# Results for single layers that contain arsenic: mean nearest-neighbour distance and in-plane Young's modulus

For 7 single layers that contain arsenic, the mean nearest-neighbour distance and in-plane Young's modulus were calculated with PET-OMat-S, using UPET. The results are given in the table below.

\begin{tabular}{lrr}
\hline
crystal & mean nearest-neighbour distance (Å) & in-plane Young's modulus (N/m) \\
\hline
BAs & 1.96 & 113 \\
AlBAs2 & 2.07 & 66 \\
SiPbAs2 & 2.48 & 63 \\
GePbAs2 & 2.55 & 55 \\
SnPbAs2 & 2.69 & 47 \\
As & 2.51 & 46 \\
AsTeCl & 2.76 & 39 \\
\hline
\end{tabular}

Of all crystals listed, AsTeCl has the largest mean nearest-neighbour distance (2.76 Å), while BAs has the smallest (1.96 Å). In most cases, the crystals with a higher in-plane Young's modulus are those with a smaller mean nearest-neighbour distance. An exception is found in GePbAs2 and As: although the in-plane Young's modulus of GePbAs2 is higher (55 N/m against 46 N/m), its mean nearest-neighbour distance is larger than that of As (2.55 Å against 2.51 Å).